Crystals that contain titanium: product of resistivity and mean free path and volume per atom

This table covers 7 crystals that contain titanium. The columns give product of resistivity and mean free path and volume per atom, calculated with r2SCAN in the unnamed plane-wave code.

| crystal | structure | resistivity × mean free path (×10⁻¹⁶ Ω m²) | volume per atom (Å³) |
|---|---|---|---|
| TiTaSiC3 | Imm2 | 12.34 | 9.97 |
| TiWCN | P4/mmm | 5.65 | 9.99 |
| TiRuCN | P3m1 | 13.34 | 10.10 |
| TiTaN | P4/nmm | 16.74 | 12.59 |
| TiTaSi4 | Amm2 | 14.17 | 14.45 |
| TiTaNb2 | P4mm | 5.10 | 17.76 |
| Ti3In | P4/mmm | 10.57 | 18.14 |

Here the product of resistivity and mean free path says little about the volume per atom. No clear trend is seen. The volume per atom is largest for Ti3In (18.14 Å³) and smallest for TiTaSiC3 (9.97 Å³).